### Table of mean nearest-neighbour distance and band gap for crystals of space group C2

Calculations with PBE in CP2K yield the mean nearest-neighbour distance and band gap of the 13 crystals of space group C2 in the table. Unlike the other columns, the mean atomic mass is fixed by the formula alone.

```
crystal     mean nearest-neighbour distance (Å)  band gap (eV)  mean atomic mass (u)
Sn3TeSeS                                  2.890          0.000                 99.13
TaNbP2                                    2.539          0.000                 83.95
Nb4AsP3                                   2.550          0.000                 67.43
TaSi5Ge6                                  2.446          0.000                 63.10
NbNiSi2Ge2                                2.632          0.000                 58.84
ZrTiSi3Ge                                 2.637          0.000                 49.33
Al8Cu3Rh                                  2.522          0.000                 42.45
MgZn4CdO6                                 2.022          0.688                 41.19
Al8CoCu3                                  2.474          0.000                 38.79
Si4Ge                                     2.378          0.688                 36.99
Si11Sn                                    2.381          0.570                 35.64
Li4TaSbO6                                 2.067          3.114                 35.54
ZrSiGe2O8                                 1.727          4.230                 32.71
```

At the extremes of mean nearest-neighbour distance stand Sn3TeSeS with 2.890 Å and ZrSiGe2O8 with 1.727 Å. A larger band gap mostly goes with a smaller mean nearest-neighbour distance. The tendency does not hold for Li4TaSbO6 and MgZn4CdO6: the band gap of Li4TaSbO6 is larger (3.114 eV against 0.688 eV), but its mean nearest-neighbour distance, 2.067 Å, is larger than that of MgZn4CdO6, 2.022 Å.